The net spin moment per atom and work function of single layers

Using GPAW at the PBEsol level, the net spin moment per atom and work function were worked out for 13 single layers, as the table shows.

```
crystal	net moment per atom (μB)	work function (eV)
MnH2O2	1.000	1.708
CrS2	0.675	5.739
CrFeO4	0.672	6.990
Sr2FeI2O2	0.510	3.836
VCl3	0.500	5.720
CoO2	0.333	7.604
TiF3	0.250	4.650
HfVTe4	0.240	4.832
CrWPb2Te6	0.239	4.837
HfTiV2O8	0.167	6.134
Zr2VWSe8	0.104	5.107
CoPS3	0.040	4.789
ZrTaMoTe6	0.000	4.679
```

Across these crystals, the work function and the net spin moment per atom appeared to vary independently. Among the 5 crystals that contain oxygen, the net spin moment per atom averaged 0.536 μB, against 0.256 μB among the rest. At one end of the range was MnH2O2, with a net spin moment per atom of 1.000 μB. At the other was ZrTaMoTe6, with 0.000 μB.